### A table of mean nearest-neighbour distance and formation energy for crystals with the cubic Laves structure

In this example, CP2K 2026.2 and optB88-vdW were used to calculate the mean nearest-neighbour distance and formation energy for 6 crystals with the cubic Laves structure, and the results are collected in the table below. Unlike the other columns, the mean atomic mass comes from the formula alone, not from the calculations.

```
crystal  mean nearest-neighbour distance (Å)  formation energy (eV/atom)  mean atomic mass (u)
LaAl2                                 3.0655                     −0.5221                 64.29
CaAl2                                 2.9958                     −0.4061                 31.35
YAl2                                  2.9403                     −0.5813                 47.62
ZrZn2                                 2.7702                     −0.2704                 73.99
NbZn2                                 2.6725                     −0.1268                 74.56
TaZn2                                 2.6631                     −0.0336                103.90
```

Among these crystals, LaAl2 has the largest mean nearest-neighbour distance (3.0655 Å). The smallest value, 2.6631 Å, is found for TaZn2. Next, compare mean nearest-neighbour distance and mean atomic mass. In this table, a larger mean nearest-neighbour distance usually goes along with a lower mean atomic mass. Exceptions do occur, such as LaAl2 compared with CaAl2. With 3.0655 Å against 2.9958 Å, LaAl2 has the larger mean nearest-neighbour distance, but its mean atomic mass (64.29 u) is higher than that of CaAl2 (31.35 u). Even with almost the same mean nearest-neighbour distance, 2.6725 Å for NbZn2 and 2.6631 Å for TaZn2, these two crystals differ clearly in mean atomic mass, at 74.56 u and 103.90 u.